## Electron affinity, ionisation energy and band gap of films with (11-20) faces that contain selenium

What we had here were 11 films with (11-20) faces that contain selenium, and for each of them we calculated the electron affinity, ionisation energy and band gap with HSE06@PBE, using GPAW. The geometries came from an earlier relaxation with PBEsol.

```
crystal,crystal structure,film,electron affinity (eV),ionisation energy (eV),band gap (eV)
ZnSe(11-20),wurtzite,4.0 Å,3.0,6.706,3.8
Pb3TeSeS(11-20),P3m1,4.3 Å,3.1,5.191,2.1
CdPbSeS(11-20),R3m,8.0 Å,3.2,5.390,2.2
ZnCd2Te2Se(11-20),P3m1,4.4 Å,3.2,5.955,2.8
CdPbSe2(11-20),R-3m,4.2 Å,3.2,5.532,2.3
Zn2TeSe(11-20),R3m,8.3 Å,3.3,5.936,2.6
ZnCdSe2(11-20),P3m1,6.2 Å,3.6,6.462,2.8
GeSnSeS(11-20),R3m,8.0 Å,3.7,4.936,1.2
ZnCd3Se4(11-20),P3m1,6.3 Å,3.7,6.436,2.7
ZnCdSeS(11-20),R3m,8.0 Å,3.8,6.474,2.7
SnPbSeS(11-20),R3m,6.3 Å,3.8,4.469,0.6
```

As a tendency rather than a strict rule, the crystals with the larger band gaps also had the higher ionisation energies. ZnCd2Te2Se(11-20) and ZnCdSeS(11-20) were among the cases that broke the trend. With 2.8 eV, ZnCd2Te2Se(11-20) had a band gap that was larger than the 2.7 eV of ZnCdSeS(11-20), and still its ionisation energy of 5.955 eV was lower than the 6.474 eV of ZnCdSeS(11-20). Averaged over the 6 crystals that contain zinc, the band gap came to 2.9 eV, and over the rest to 1.7 eV.